Mean nearest-neighbour distance and minimum optical phonon frequency for crystals of space group Pmm2

For each of 13 crystals of space group Pmm2, the mean nearest-neighbour distance and minimum optical phonon frequency were calculated using PBE as implemented in VASP 6.6.1, and the results are collected in the following table.

| crystal | mean nearest-neighbour distance (Å) | min. optical phonon at Γ (cm⁻¹) |
|---|---|---|
| BaCaTi2O6 | 2.02 | 113.5 |
| AlGaSbN | 2.16 | 97.2 |
| BaSrHfTiO6 | 2.13 | 70.5 |
| Al4SbAs3 | 2.51 | 67.7 |
| CaMgAsCl | 2.66 | 64.8 |
| AlGaIn2P4 | 2.44 | 64.4 |
| AlInSbP | 2.55 | 64.3 |
| CaMgAsBr | 2.71 | 59.7 |
| Ba2Li2AsP | 2.85 | 57.8 |
| CdHgPCl | 2.54 | 51.2 |
| CaMgAsI | 2.76 | 39.4 |
| MgZn2HgSe4 | 2.53 | 28.2 |
| SnPbSe2 | 2.97 | -44.5 |

BaCaTi2O6 shows the highest minimum optical phonon frequency of all entries, 113.5 cm⁻¹. At the other end of the range lies SnPbSe2, with -44.5 cm⁻¹. On the whole, the minimum optical phonon frequency tends to be lower where the mean nearest-neighbour distance is larger. CaMgAsBr and MgZn2HgSe4 provide a counterexample. The mean nearest-neighbour distance of CaMgAsBr is larger (2.71 Å against 2.53 Å), but the minimum optical phonon frequency of CaMgAsBr is higher (59.7 cm⁻¹ against 28.2 cm⁻¹). Any negative phonon frequency in the table should be read as an imaginary one, indicating that the structure is not stable as given.